## Results for crystals that contain nickel: elastic constant C13, minimum optical phonon frequency and elastic constant C44

The table below lists the elastic constant C13, minimum optical phonon frequency and elastic constant C44 of 12 crystals that contain nickel, calculated with MACE-MPA-0 in MACE. The mean atomic mass column is taken from the formula rather than from the calculations.

<table>
<tr><th>crystal</th><th>mean atomic mass (u)</th><th>C13 (GPa)</th><th>min. optical phonon at Γ (cm⁻¹)</th><th>C44 (GPa)</th></tr>
<tr><td>NiPO4 (P3_121)</td><td>25.6</td><td>15.5</td><td>38.15</td><td>22.86</td></tr>
<tr><td>Ni3Sn2IN (R3m)</td><td>79.2</td><td>46.0</td><td>29.32</td><td>25.79</td></tr>
<tr><td>Al2Ni7Si2 (P-6m2)</td><td>47.4</td><td>75.9</td><td>55.94</td><td>56.68</td></tr>
<tr><td>Zr2NiPtSn2 (R3m)</td><td>112.3</td><td>90.4</td><td>86.44</td><td>58.53</td></tr>
<tr><td>FeCoNi (P3m1)</td><td>57.8</td><td>92.4</td><td>94.49</td><td>60.52</td></tr>
<tr><td>Co10NiCu (P3m1)</td><td>59.3</td><td>103.4</td><td>36.65</td><td>71.17</td></tr>
<tr><td>Al3Ni2Cu (P4mm)</td><td>43.6</td><td>118.5</td><td>126.90</td><td>100.13</td></tr>
<tr><td>Ti3Ni3SiGe2 (P-6)</td><td>54.8</td><td>132.6</td><td>107.31</td><td>109.31</td></tr>
<tr><td>HfNbNi6 (P-6m2)</td><td>77.9</td><td>135.9</td><td>98.41</td><td>77.66</td></tr>
<tr><td>Al3Co3Ni2 (P4mm)</td><td>46.9</td><td>146.5</td><td>108.79</td><td>113.04</td></tr>
<tr><td>CoNi6Pt (P4/mmm)</td><td>75.8</td><td>176.6</td><td>113.57</td><td>130.73</td></tr>
<tr><td>CoNi2PtMo4 (P4/mmm)</td><td>94.4</td><td>196.6</td><td>86.24</td><td>132.40</td></tr>
</table>

On the whole, the elastic constant C44 tends to rise with the minimum optical phonon frequency. The tendency does not hold for Al3Ni2Cu and CoNi2PtMo4. The minimum optical phonon frequency is 126.90 cm⁻¹ for Al3Ni2Cu and 86.24 cm⁻¹ for CoNi2PtMo4, while the elastic constant C44 is 100.13 GPa and 132.40 GPa respectively, so the elastic constant C44 of Al3Ni2Cu is lower. Al2Ni7Si2 and Co10NiCu provide a further counter-example. The minimum optical phonon frequency is higher for Al2Ni7Si2 than for Co10NiCu, at 55.94 cm⁻¹ and 36.65 cm⁻¹ respectively, whereas the elastic constant C44 of Al2Ni7Si2 (56.68 GPa) is lower than that of Co10NiCu (71.17 GPa). Zr2NiPtSn2 and CoNi2PtMo4 have almost the same minimum optical phonon frequency (86.44 cm⁻¹ and 86.24 cm⁻¹) but clearly different values of elastic constant C44 (58.53 GPa and 132.40 GPa).